Magnesium-doped crystals: substitution energy, maximum gap near the Fermi level and change in volume per atom

The values below are calculated with PBE in the unnamed code and cover the substitution energy, maximum gap near the Fermi level and change in volume per atom of 8 magnesium-doped crystals.

```
crystal   crystal structure                                                             defect  substitution energy (eV)  max. gap near the Fermi level (eV)  change in volume (%)
NaCuO2                 C2/m                                         Mg-doped, cell of 48 atoms                      -1.8                                0.40                -2.123
In6AsP5                C222                                         Mg-doped, cell of 24 atoms                       0.1                                0.42                -0.635
Ag3Br2Cl              P-3m1                                         Mg-doped, cell of 24 atoms                      -1.7                                0.69                 1.303
CdS                wurtzite                                         Mg-doped, cell of 36 atoms                      -1.5                                1.22                -0.661
MnZnS2                   Cm                                         Mg-doped, cell of 32 atoms                      -1.2                                1.28                 0.899
Sc3InN4                Pmm2  Mg-doped, +2% biaxial strain in the (001) plane, cell of 32 atoms                       3.2                                1.36                -0.280
Na2O           antifluorite                                         Mg-doped, cell of 48 atoms                      -0.6                                1.70                 0.772
LiC                    Immm  Mg-doped, −1% biaxial strain in the (001) plane, cell of 64 atoms                       1.2                                3.13                 0.551
```

- A higher substitution energy largely goes together with a larger maximum gap near the Fermi level, though not for every pair of crystals.
- Mg-doped In6AsP5 departs from this trend: its substitution energy is higher than that of Mg-doped CdS (0.1 eV against -1.5 eV), yet its maximum gap near the Fermi level is smaller (0.42 eV against 1.22 eV).
- With 3.2 eV, Mg-doped Sc3InN4 tops the table in substitution energy, and Mg-doped NaCuO2 comes last with -1.8 eV.

The energies given here are for neutral defects, with the pure elements as the source and sink of atoms.